## Survey of crystals of four elements: density and mean nearest-neighbour distance

Calculations with vdW-DF-cx in SIESTA give the density and mean nearest-neighbour distance of the 11 crystals of four elements listed below. The column of mean atomic masses is derived from the formulas rather than computed.

```
crystal     structure  density (g/cm³)  mean atomic mass (u)  mean nearest-neighbour distance (Å)
Pt3TeSe4S          Cm             9.26                 117.9                                 2.51
W3MoTe6S2          Pm             8.65                 123.1                                 2.61
LiMgAuSn        F-43m             7.74                  86.7                                 2.89
ZrHf2Ti3H6         Pm             7.41                  49.8                                 1.90
Ti2CoPtSi4         Pm             6.74                  57.8                                 2.43
Mn3AlAuO8          Cm             6.35                  39.8                                 1.88
LiLaPbP2         Pmmm             6.33                  83.0                                 2.71
Zn4TeSe2S        Pmm2             5.19                  72.4                                 2.44
Sc2AlGaN4      P4/mmm             4.86                  30.3                                 2.14
BaMgAsF        P4/nmm             4.60                  63.9                                 2.68
KScH2F2           R3m             2.51                  20.7                                 2.14
```

As a rule, though not without exceptions, a larger mean nearest-neighbour distance goes with a higher mean atomic mass in this table. Compare LiMgAuSn with W3MoTe6S2: a larger mean nearest-neighbour distance for LiMgAuSn (2.89 Å against 2.61 Å) comes with a lower mean atomic mass (86.7 u against 123.1 u). The mean nearest-neighbour distance ranges from 1.88 Å for Mn3AlAuO8 to 2.89 Å for LiMgAuSn.

Some of the crystals listed exist only on paper. The calculations do not tell which of them can be made.